Listed here are 17 crystals of space group R-3m that contain oxygen together with their elastic constant C13 and Young's modulus, each obtained from a rigid-ion Morse calculation in LAMMPS.

| crystal | C13 (GPa) | Young's modulus (GPa) |
|---|---|---|
| Zr4TiO10 | 225.17 | 358 |
| Zr3GeO8 | 236.22 | 339 |
| LiAlO2 | 81.37 | 269 |
| Co2Ni3O5 | 103.56 | 267 |
| Mg4Zn3O7 | 102.15 | 265 |
| ZrTiO4 | 222.07 | 264 |
| Mg5Zn2O7 | 100.77 | 260 |
| Mg3ZnO4 | 100.45 | 259 |
| MgCoO2 | 93.02 | 244 |
| Mg4MnO5 | 93.90 | 238 |
| CaZn3O4 | 100.62 | 222 |
| Mg2Sc3AlO8 | 108.99 | 191 |
| SrZn3O4 | 86.53 | 188 |
| SrCa3O4 | 79.86 | 148 |
| Mg3ZnSn2O8 | 87.99 | 133 |
| SrMgO2 | 72.31 | 118 |
| TiSiO4 | 74.77 | 95 |

On the whole, the Young's modulus follows the elastic constant C13. Where the elastic constant C13 is higher, the Young's modulus is usually higher too. Not every pair follows it, however. For Mg2Sc3AlO8 the elastic constant C13 is 108.99 GPa and for LiAlO2 it is 81.37 GPa, so Mg2Sc3AlO8 has the higher elastic constant C13, but its Young's modulus of 191 GPa is lower than the 269 GPa found for LiAlO2. Separating out the 3 crystals that contain zirconium gives a mean Young's modulus of 320 GPa for that group and 207 GPa for the remainder.